Below are density of states near the Fermi level and mean nearest-neighbour distance of 16 crystals that contain antimony, calculated with PBE using VASP. Only the mean atomic mass is not calculated. It is fixed by the formula.

```
crystal	DOS within 0.2 eV of the Fermi level (states/eV per atom)	mean nearest-neighbour distance (Å)	mean atomic mass (u)
CdSb (wurtzite)	0.52	2.79	117.09
GaSbTe2Se (Imm2)	0.46	2.96	105.13
GaIn2SbAs2 (P-3m1)	0.50	2.83	95.16
InSbSe3 (Immm)	0.36	2.84	94.70
SrCu2Sb2 (P4/nmm)	0.33	2.80	91.65
CoNiSb2 (P4mm)	0.83	2.55	90.29
Ga3BSb4 (R3m)	0.05	2.54	88.38
GaCu3Ag3Sb (R3m)	0.26	2.64	88.22
CdGeSbP (R3m)	0.52	2.58	84.44
SrTiNi2Sb2 (R3m)	0.32	2.56	82.73
GaInSbN (Pmm2)	0.31	2.24	80.08
V3Sb2 (R-3m)	0.87	2.66	79.27
Cu3SbSe4 (R3m)	0.60	2.44	78.54
InSbSe2O2 (Cmmm)	0.37	2.29	71.09
AlGa2Sb2N (Imm2)	0.31	2.35	70.66
GaSbP2 (P3m1)	0.37	2.46	63.36
```

Of all entries, V3Sb2 has the highest density of states near the Fermi level (0.87 states/eV per atom) and Ga3BSb4 the lowest (0.05 states/eV per atom). In this table, mean nearest-neighbour distance and density of states near the Fermi level show no clear relation. Averaged over the 7 crystals that contain gallium, the density of states near the Fermi level is 0.32 states/eV per atom. The remaining crystals average 0.52 states/eV per atom.